For 6 crystals of space group P4_2/mmc, the table gives the minimum optical phonon frequency and volume per atom as obtained from SevenNet-0 calculations carried out with SevenNet 0.13.0.

| crystal | min. optical phonon at Γ (cm⁻¹) | volume per atom (Å³) |
|---|---|---|
| ZnO | 117 | 12.26 |
| PtS | 70 | 19.15 |
| LuPtBi | 57 | 25.20 |
| GdPtBi | 50 | 26.70 |
| KPbAs | -109 | 35.29 |
| SbS2F | -304 | 28.69 |

Of the crystals listed, KPbAs has the largest volume per atom, 35.29 Å³, and ZnO the smallest, 12.26 Å³. There is a general tendency in the table for the volume per atom to be smaller when the minimum optical phonon frequency is higher. KPbAs and SbS2F show that the rule can fail. The minimum optical phonon frequency is higher for KPbAs (-109 cm⁻¹) than for SbS2F (-304 cm⁻¹), whereas the volume per atom is larger for KPbAs (35.29 Å³) than for SbS2F (28.69 Å³). A negative entry in this table should not be read as a frequency below zero. By convention it marks an imaginary frequency, and an imaginary frequency tells us that the structure is not stable in this form.